Crystals with the antifluorite structure and their volume per atom, Fermi velocity and density of states near the Fermi level

I ran r2SCAN+D4 calculations in VASP for 6 crystals with the antifluorite structure. The table gives their volume per atom, Fermi velocity and density of states near the Fermi level. The mean atomic mass is not a result of the calculations. It follows from the formula.

| crystal | volume per atom (Å³) | mean atomic mass (u) | mean Fermi velocity (×10⁵ m/s) | DOS within 0.2 eV of the Fermi level (states/eV per atom) |
|---|---|---|---|---|
| Al2Cu | 15.53 | 39.17 | 11.887 | 0.267 |
| Cu2O | 10.93 | 47.70 | 1.089 | 1.317 |
| Zn2Si | 16.39 | 52.95 | 10.205 | 0.188 |
| Al2Au | 17.88 | 83.64 | 11.264 | 0.293 |
| Ga2Au | 18.66 | 112.14 | 11.648 | 0.287 |
| In2Au | 23.41 | 142.20 | 11.973 | 0.332 |

Crystals with a higher mean atomic mass mostly have a larger volume per atom as well. It is a tendency, not a strict rule. Cu2O is one case that doesn't fit. Its mean atomic mass of 47.70 u is higher than the 39.17 u of Al2Cu. Its volume per atom of 10.93 Å³ is smaller than the 15.53 Å³ of Al2Cu. The 3 crystals that contain gold have a mean volume per atom of 19.98 Å³. The others average 14.28 Å³.